The table gives calculated values for 11 point defects in crystals that contain nitrogen. It shows the maximum atomic spin moment and maximum gap near the Fermi level. We used r2SCAN+D3(BJ)-ATM in the unnamed plane-wave code for all of them.

| crystal | crystal structure | defect | max. spin moment of an atom (μB) | max. gap near the Fermi level (eV) |
|---|---|---|---|---|
| AlN | zinc blende | C-doped, cell of 54 atoms | 0.357 | 3.0 |
| Ge3N4 | P31c | middle pair of B dopants, cell of 28 atoms | 0.253 | 2.7 |
| Mg2PN3 | Cmc2_1 | Se-doped, cell of 36 atoms | 0.096 | 2.6 |
| CsCSN | Pnma | 12.5% Sb | 0.103 | 2.5 |
| SiN2 | Pa-3 | W-doped, cell of 48 atoms | 1.070 | 2.2 |
| Hf3N4 | I-43d | N interstitial, cell of 29 atoms | 0.328 | 2.2 |
| AlGaB4N6 | Cm | N vacancy (site 4 of 6), cell of 35 atoms | 0.119 | 1.5 |
| ScAl3N4 | Pm-3m | N vacancy (next to 4 Al and 2 Sc), cell of 31 atoms | 0.079 | 1.5 |
| CuBC4N4 | P-43m | Se-doped, cell of 40 atoms | 0.398 | 1.5 |
| GaAlN2 | Cm | Ga interstitial, cell of 49 atoms | 0.073 | 1.3 |
| Al3Ga2InN6 | Pm | Al vacancy (site 2 of 3), cell of 23 atoms | 0.592 | 0.7 |

The maximum atomic spin moment is largest for W-doped SiN2, at 1.070 μB. It is smallest for the Ga interstitial in GaAlN2, at 0.073 μB. For these crystals, the maximum atomic spin moment does not follow the maximum gap near the Fermi level in any clear way.